**Calculated surface energy and work function for films with (001) faces**

The following surface energy and work function of 15 films with (001) faces were calculated with GPAW at the PBEsol level.

| crystal | crystal structure | film | surface energy (J/m²) | work function (eV) |
|---|---|---|---|---|
| WSiGe(001) | C2/m | 6.0 Å | 1.71 | 4.871 |
| Al2CuAu(001) | P2_1/m | 18.9 Å | 1.58 | 4.556 |
| PdP2(001) | C2/c | 7.5 Å | 1.64 | 4.973 |
| ZrTi4N5(001) | Immm | 7.6 Å | 2.98 | 3.059 |
| Co(001) | Fd-3m | 4.3 Å | 2.86 | 4.386 |
| TaC(001) | rock salt | 4.4 Å | 2.02 | 3.350 |
| MnAlGe(001) | P4/nmm | 17.5 Å | 1.48 | 4.653 |
| HfPdSi(001) | Pnma | 15.0 Å | 2.64 | 3.924 |
| IrSi(001) | Pnma | 12.6 Å | 2.51 | 4.881 |
| GaInBi2(001) | P-4m2 | 14.3 Å | 0.29 | 4.362 |
| Ti2SiGe3(001) | P2/c | 6.5 Å | 1.81 | 4.107 |
| ZrSi2(001) | Cmcm | 11.0 Å | 1.71 | 4.301 |
| NbO2(001) | C2/m | 18.9 Å | 1.02 | 2.712 |
| Ru2SiGe(001) | P2_1 | 4.8 Å | 2.31 | 4.771 |
| TiC(001) | rock salt | 4.3 Å | 2.04 | 3.940 |

Sorting by work function does not bring the surface energies into any clear order. Among these crystals, the highest surface energy belongs to ZrTi4N5(001) and the lowest surface energy to GaInBi2(001).